The table lists the band gaps of 6 crystals that contain aluminium, calculated with PW91 in PySCF. The crystal structures were relaxed beforehand with PBEsol. The mean atomic mass column is derived from each formula rather than computed.

| crystal | mean atomic mass (u) | band gap (eV) |
|---|---|---|
| AlGaRu2 (P4/mmm) | 74.71 | 0.0 |
| AlB3As4 (P-43m) | 44.89 | 0.9 |
| AlGa3P2N2 (P3m1) | 40.76 | 0.0 |
| Al2GaN3 (P3m1) | 27.62 | 3.0 |
| Sc2AlN3 (P-3m1) | 26.49 | 0.4 |
| Mg3Al (Cu3Au type) | 24.97 | 0.0 |

No clear link between the band gap and the mean atomic mass appears in these data. Measured band gaps are usually larger than those from PW91.